A table of distance to the site's neighbours and change in volume per atom for point defects in crystals that contain arsenic

The table below lists the distance to the site's neighbours and change in volume per atom of 7 point defects in crystals that contain arsenic, all calculated with PBE+D3(BJ) in VASP.

| crystal | crystal structure | defect | mean distance to neighbours (Å) | change in volume (%) |
|---|---|---|---|---|
| BiAsTe2Se | R3m | 25% P | 2.827 | −2.649 |
| SiPbAs2 | R3m | In-doped, −1.5% biaxial strain in the (0001) plane, cell of 28 atoms | 2.685 | −0.098 |
| Ga3As2P | P3m1 | 25% Bi, +0.5% biaxial strain in the (0001) plane | 2.656 | 3.284 |
| As2Se3 | C2/m | S-doped, cell of 30 atoms | 2.506 | −0.529 |
| TaAsCl | P-6m2 | S-doped, cell of 24 atoms | 2.436 | −0.426 |
| TiAsCl | P3m1 | 25% S, −1% biaxial strain in the (0001) plane | 2.406 | −1.608 |
| AsPN2F4 | Cm | C-doped, cell of 24 atoms | 1.783 | 1.324 |

- Of all entries, BiAsTe2Se with 25% P has the largest distance to the site's neighbours at 2.827 Å, and C-doped AsPN2F4 has the smallest distance to the site's neighbours at 1.783 Å.
- In this table, distance to the site's neighbours and change in volume per atom show no clear relation to each other.
- In-doped SiPbAs2 and Ga3As2P with 25% Bi have nearly the same distance to the site's neighbours (2.685 Å and 2.656 Å), but their change in volume per atom differs clearly: −0.098 % against 3.284 %.